### Calculated bulk modulus and band gap of crystals that contain gallium

Below are 14 crystals that contain gallium with their bulk modulus and band gap. The values come from calculations with r2SCAN, run in the unnamed code.

| crystal | bulk modulus (GPa) | band gap (eV) |
|---|---|---|
| Sc2AlGaN4 (Cm) | 218 | 1.4 |
| YScGa2O6 (R3) | 187 | 4.2 |
| GdGa3O6 (R3) | 185 | 3.5 |
| Sc5GaN6 (P-6m2) | 173 | 1.4 |
| GaInN2 (P3m1) | 160 | 0.7 |
| ScGaSiGeO7 (P1) | 157 | 4.6 |
| GaBP2 (P-4m2) | 118 | 0.7 |
| GaIn2AsN2 (Imm2) | 112 | 0.0 |
| Sc2Ga4FeGe2 (I4/mmm) | 98 | 0.0 |
| Li2GaPt (F-43m) | 92 | 0.0 |
| Ga3InAs2P2 (Pm) | 74 | 1.0 |
| Ga4SbAsP2 (Amm2) | 72 | 0.5 |
| GaCd3C (Pm-3m) | 67 | 0.0 |
| TaGaCd2As4 (Pmm2) | 62 | 0.2 |

The bulk modulus ranges from 62 GPa for TaGaCd2As4 to 218 GPa for Sc2AlGaN4. A larger band gap goes with a higher bulk modulus in most cases here.

Not every pair fits. For ScGaSiGeO7 the band gap is 4.6 eV, for Sc2AlGaN4 it is 1.4 eV, so ScGaSiGeO7 has the larger band gap. Its bulk modulus, 157 GPa, is still lower than that of Sc2AlGaN4, 218 GPa. The table can be split by whether the crystals contain arsenic. The 4 that do have a mean bulk modulus of 80 GPa. The others have a mean of 146 GPa.